## Shear modulus and volume per atom for crystals that contain niobium

Using the unnamed code with PBE, we calculated the shear modulus and volume per atom of 9 crystals that contain niobium, and the results are collected in the table.

<table>
<tr><th>crystal</th><th>structure</th><th>shear modulus (GPa)</th><th>volume per atom (Å³)</th></tr>
<tr><td>Ti5Nb2N7</td><td>C2/m</td><td>175.2</td><td>9.94</td></tr>
<tr><td>Ti2Nb3N5</td><td>R-3m</td><td>149.0</td><td>10.32</td></tr>
<tr><td>NbCrO4</td><td>Cmmm</td><td>100.1</td><td>11.00</td></tr>
<tr><td>Nb3Si</td><td>Pm-3n</td><td>81.4</td><td>16.70</td></tr>
<tr><td>Ti2TaNbRu4</td><td>Pmmm</td><td>79.3</td><td>15.27</td></tr>
<tr><td>NbPO4</td><td>Cmcm</td><td>78.8</td><td>11.37</td></tr>
<tr><td>Y2TaNbO8</td><td>P1</td><td>75.4</td><td>12.20</td></tr>
<tr><td>NbSbO4</td><td>Pnna</td><td>21.8</td><td>14.28</td></tr>
<tr><td>TaNb3O10</td><td>Pm</td><td>20.8</td><td>17.88</td></tr>
</table>

Crystals with a higher shear modulus mostly have a smaller volume per atom, though there are exceptions. Nb3Si and Y2TaNbO8 run against this tendency: Nb3Si has the higher shear modulus of the two (81.4 GPa against 75.4 GPa), yet its volume per atom is larger (16.70 Å³ against 12.20 Å³). Values of volume per atom range from 9.94 Å³ for Ti5Nb2N7 up to 17.88 Å³ for TaNb3O10.